# The density of states near the Fermi level, change in volume per atom and substitution energy of cadmium-doped crystals

Below are 12 cadmium-doped crystals with their density of states near the Fermi level, change in volume per atom and substitution energy, each calculated with PBEsol using the unnamed code.

| crystal | crystal structure | defect | DOS within 0.4 eV of the Fermi level (states/eV per atom) | change in volume (%) | substitution energy (eV) |
|---|---|---|---|---|---|
| NbN | WC type | Cd-doped, cell of 36 atoms | 0.226 | 0.90 | 5.1 |
| Ti2O3 | R-3c | Cd-doped, cell of 40 atoms | 0.529 | 1.59 | 4.2 |
| AlIr | CsCl type | Cd-doped, cell of 32 atoms | 0.199 | 1.30 | 2.3 |
| Zr3Nb2Ga3 | P6_3/mcm | Cd-doped, cell of 32 atoms | 0.705 | 0.80 | 1.9 |
| GaCo | CsCl type | Cd-doped, cell of 32 atoms | 0.591 | 1.57 | 1.5 |
| TiV3Al2C2 | P3m1 | Cd-doped, cell of 32 atoms | 0.502 | 1.32 | 1.0 |
| AlPd | CsCl type | Cd-doped, cell of 32 atoms | 0.329 | 1.20 | 0.9 |
| TiAu | P4/nmm | Cd-doped, cell of 32 atoms | 0.587 | 0.43 | 0.8 |
| GaPt5P | P4/mmm | Cd-doped, cell of 28 atoms | 0.255 | 0.95 | 0.6 |
| Ti2InN | P6_3/mmc | Cd-doped, cell of 32 atoms | 0.519 | 0.08 | 0.2 |
| BaIn9Ir2 | P6/mmm | Cd-doped, cell of 24 atoms | 0.235 | −0.46 | 0.0 |
| TiAg | P4/nmm | Cd-doped, cell of 32 atoms | 0.596 | 0.51 | −0.1 |

In this table, Cd-doped Ti2O3 has the largest change in volume per atom, at 1.59 %, and Cd-doped BaIn9Ir2 the smallest, at −0.46 %. The change in volume per atom and the substitution energy tend to move in the same direction here, so crystals with a larger change in volume per atom generally have a higher substitution energy. Compare Cd-doped GaCo and Cd-doped NbN. The change in volume per atom is larger for Cd-doped GaCo (1.57 % against 0.90 %), but the substitution energy of Cd-doped GaCo is lower (1.5 eV against 5.1 eV), contrary to the trend. Averaged over the 3 crystals that contain aluminium, the change in volume per atom is 1.27 %. For the rest of the table it is 0.71 %. With almost equal change in volume per atom (1.59 % for Cd-doped Ti2O3, 1.57 % for Cd-doped GaCo), these two still differ clearly in substitution energy: 4.2 eV against 1.5 eV. Defects are taken as neutral, and atoms removed or added are exchanged with the pure elements.